### Calculated values of density of states near the Fermi level and Fermi velocity for crystals that contain carbon

For 8 crystals that contain carbon, we calculated the density of states near the Fermi level and Fermi velocity with AM05, using SIESTA 5.4.2. The results are given below. Structural relaxation had been carried out with r2SCAN before the present calculations. The column of mean atomic mass is determined by the formula, not by the calculations.

```
crystal        DOS within 0.2 eV of the Fermi level (states/eV per atom)  mean atomic mass (u)  mean Fermi velocity (×10⁵ m/s)
Hf2C (R-3m)                                                        0.573                   123                            3.85
TiWSiC (R3m)                                                       0.730                    68                            3.76
TiTaSiC (R3m)                                                      0.588                    67                            4.39
Zr2C (R-3m)                                                        0.538                    65                            3.84
TaAlSiC (R3m)                                                      0.258                    62                            6.50
NbVC (P3m1)                                                        0.580                    52                            2.35
TiMoSiC (R3m)                                                      0.771                    46                            3.42
TiCrSiC (R3m)                                                      0.946                    35                            2.34
```

- Where the Fermi velocity is higher, the density of states near the Fermi level is usually lower.
- Compared with NbVC, TiWSiC has a higher Fermi velocity (3.76 ×10⁵ m/s against 2.35 ×10⁵ m/s) but a higher density of states near the Fermi level (0.730 states/eV per atom against 0.580 states/eV per atom), contrary to the trend.
- Values of the density of states near the Fermi level lie between 0.258 states/eV per atom, for TaAlSiC, and 0.946 states/eV per atom, for TiCrSiC.
- Although their Fermi velocity is almost equal, at 2.35 ×10⁵ m/s for NbVC and 2.34 ×10⁵ m/s for TiCrSiC, the two differ clearly in density of states near the Fermi level: 0.580 states/eV per atom against 0.946 states/eV per atom.
- Going down the group (TiCrSiC 0.946 states/eV per atom, TiMoSiC 0.771 states/eV per atom, TiWSiC 0.730 states/eV per atom), the density of states near the Fermi level decreases at every step.